Computed effective electron mass, band gap and mean nearest-neighbour distance for a set of crystals of space group P-4m2 that contain nitrogen

The table lists the effective electron mass, band gap and mean nearest-neighbour distance of 12 crystals of space group P-4m2 that contain nitrogen, calculated with r2SCAN in VASP.

```json
[
  {"crystal": "YAl2Ga3N6", "electron mass (mₑ)": 0.3, "band gap (eV)": 2.07, "mean nearest-neighbour distance (Å)": 1.96},
  {"crystal": "Sc2AlInN4", "electron mass (mₑ)": 0.3, "band gap (eV)": 2.18, "mean nearest-neighbour distance (Å)": 2.05},
  {"crystal": "GaAl3N4", "electron mass (mₑ)": 0.4, "band gap (eV)": 3.82, "mean nearest-neighbour distance (Å)": 1.90},
  {"crystal": "GaInN2", "electron mass (mₑ)": 0.1, "band gap (eV)": 0.64, "mean nearest-neighbour distance (Å)": 2.02},
  {"crystal": "ScAl2Ga3N6", "electron mass (mₑ)": 0.3, "band gap (eV)": 2.82, "mean nearest-neighbour distance (Å)": 1.94},
  {"crystal": "Al2Ga3InN6", "electron mass (mₑ)": 0.2, "band gap (eV)": 1.89, "mean nearest-neighbour distance (Å)": 1.94},
  {"crystal": "ScGa5N6", "electron mass (mₑ)": 0.2, "band gap (eV)": 2.16, "mean nearest-neighbour distance (Å)": 1.97},
  {"crystal": "Ga3BP2N2", "electron mass (mₑ)": 0.2, "band gap (eV)": 0.53, "mean nearest-neighbour distance (Å)": 1.99},
  {"crystal": "AlB3N4", "electron mass (mₑ)": 0.5, "band gap (eV)": 3.92, "mean nearest-neighbour distance (Å)": 1.63},
  {"crystal": "GaBN2", "electron mass (mₑ)": 0.5, "band gap (eV)": 3.61, "mean nearest-neighbour distance (Å)": 1.71},
  {"crystal": "ScInN2", "electron mass (mₑ)": 0.3, "band gap (eV)": 1.62, "mean nearest-neighbour distance (Å)": 2.12},
  {"crystal": "RbTiCuN2", "electron mass (mₑ)": 0.4, "band gap (eV)": 1.02, "mean nearest-neighbour distance (Å)": 2.20}
]
```

The largest band gap in the table belongs to AlB3N4 (3.92 eV), the smallest to Ga3BP2N2 (0.53 eV). Where the band gap is larger, the mean nearest-neighbour distance is mostly smaller. Sc2AlInN4 goes against this: its band gap is larger than that of Al2Ga3InN6 (2.18 eV against 1.89 eV), yet its mean nearest-neighbour distance is larger (2.05 Å against 1.94 Å). For the 6 crystals that contain aluminium, the mean band gap is 2.78 eV, against 1.60 eV for the others.